### Point defects in crystals that contain zirconium: calculated substitution energy and density of states near the Fermi level

The values below are substitution energy and density of states near the Fermi level of 9 point defects in crystals that contain zirconium, computed with PBE as implemented in VASP.

| crystal | crystal structure | defect | substitution energy (eV) | DOS within 0.4 eV of the Fermi level (states/eV per atom) |
|---|---|---|---|---|
| Zr2AlN | P6_3/mmc | O-doped, cell of 32 atoms | −1.22 | 0.40 |
| Zr5CuPb3 | P6_3/mcm | Au-doped, cell of 36 atoms | −0.54 | 0.79 |
| ZrN | I4/mmm | Sc-doped, +3% biaxial strain in the (001) plane, cell of 32 atoms | −0.47 | 0.34 |
| ZrTiN2 | Amm2 | Hf-doped, cell of 24 atoms | −0.21 | 0.41 |
| Zr4CN3 | R-3m | Hf-doped, cell of 32 atoms | −0.11 | 0.28 |
| ZrAl3 | I4/mmm | Zn-doped, cell of 32 atoms | 0.20 | 0.27 |
| ZrHf | WC type | Y-doped, cell of 36 atoms | 0.36 | 1.00 |
| ZrHf2TiSi4 | Pm | As-doped, cell of 32 atoms | 0.42 | 0.34 |
| Zr2HfTiSi4 | Pm | Mo-doped, cell of 32 atoms | 1.50 | 0.39 |

The data give no sign of a clear connection between substitution energy and density of states near the Fermi level. The density of states near the Fermi level ranges from 0.27 states/eV per atom for Zn-doped ZrAl3 to 1.00 states/eV per atom for Y-doped ZrHf. The defects are neutral, and their energies refer to atoms exchanged with the pure elements.